For 6 crystals that contain phosphorus, the density, band gap and maximum atomic spin moment were calculated with PW91 using SIESTA. The results are tabulated below. Mean atomic masses were taken from the formulas, not from the calculations.

\begin{tabular}{lrrrrr}
\hline
crystal & structure & density (g/cm³) & band gap (eV) & mean atomic mass (u) & max. spin moment of an atom (μB) \\
\hline
LiMnPO4 & I-4 & 2.919 & 2.77 & 22.4 & 4.56 \\
LiMnPO4 & Fdd2 & 3.415 & 2.17 & 22.4 & 4.57 \\
LiMnPO4 & R-3 & 3.055 & 1.97 & 22.4 & 4.56 \\
BaMoAsPO8 & Cm & 4.306 & 0.00 & 38.9 & 1.58 \\
VPF & Cmmm & 3.732 & 0.00 & 33.6 & 2.15 \\
BaMoP2O8 & C2/m & 4.037 & 0.00 & 35.3 & 1.64 \\
\hline
\end{tabular}

The density was highest for BaMoAsPO8 (4.306 g/cm³) and lowest for LiMnPO4 (I-4) (2.919 g/cm³). A higher mean atomic mass tended to go with a higher density in this table. The mean density was 3.130 g/cm³ among the 3 crystals that contain manganese and 4.025 g/cm³ among the rest.